Calculations with PBEsol in VASP give the bulk modulus, linear thermal expansion coefficient at 300 K and volume per atom shown here. The set holds 10 crystals of space group P2_1/c.

| crystal | bulk modulus (GPa) | linear thermal expansion at 300 K (×10⁻⁶/K) | volume per atom (Å³) |
|---|---|---|---|
| OsP4 | 181.41 | 5 | 15.3 |
| RuP4 | 164.73 | 5 | 15.2 |
| OsAsS | 191.12 | 5 | 16.2 |
| HfO2 | 202.68 | 5 | 11.3 |
| ZrO2 | 179.31 | 6 | 11.6 |
| HfS2 | 75.75 | 6 | 19.4 |
| TiO2 | 198.14 | 7 | 9.6 |
| HfSe2 | 58.27 | 7 | 22.3 |
| PdPtAs4 | 142.10 | 8 | 17.9 |
| CdP4 | 65.09 | 9 | 20.1 |

Of all the crystals here, HfO2 has the highest bulk modulus. Its value is 202.68 GPa. The lowest bulk modulus is that of HfSe2, 58.27 GPa. Crystals with a larger volume per atom mostly have a lower bulk modulus. The trend is not strict. One exception is OsAsS compared with RuP4. The volume per atom of OsAsS is larger (16.2 Å³ against 15.2 Å³). Its bulk modulus, 191.12 GPa, is still higher than the 164.73 GPa of RuP4. Of the crystals listed, 3 contain oxygen. On average their bulk modulus is 193.38 GPa, against 125.50 GPa for the rest.